Crystals of space group R3m that contain selenium and their lattice parameter a and Young's modulus

For 6 crystals of space group R3m that contain selenium, the lattice parameter a and Young's modulus were calculated with PBE. The calculations were run in SIESTA, and the results are collected in the table below.

```
crystal,a (Å),Young's modulus (GPa)
MgZnSe2,4.161,48.03
Zn4CdSe4S,4.059,54.62
ZnCuSe2,4.010,44.83
HgCdSe2,4.441,36.20
GaAuSe2,4.322,26.55
ZnCd4TeSe4,4.404,38.67
```

The Young's modulus ranges from 26.55 GPa for GaAuSe2 to 54.62 GPa for Zn4CdSe4S. A higher Young's modulus usually goes together with a smaller lattice parameter a in this table. MgZnSe2 and ZnCuSe2 run against this tendency. MgZnSe2 has the higher Young's modulus (48.03 GPa against 44.83 GPa), yet its lattice parameter a is larger (4.161 Å against 4.010 Å).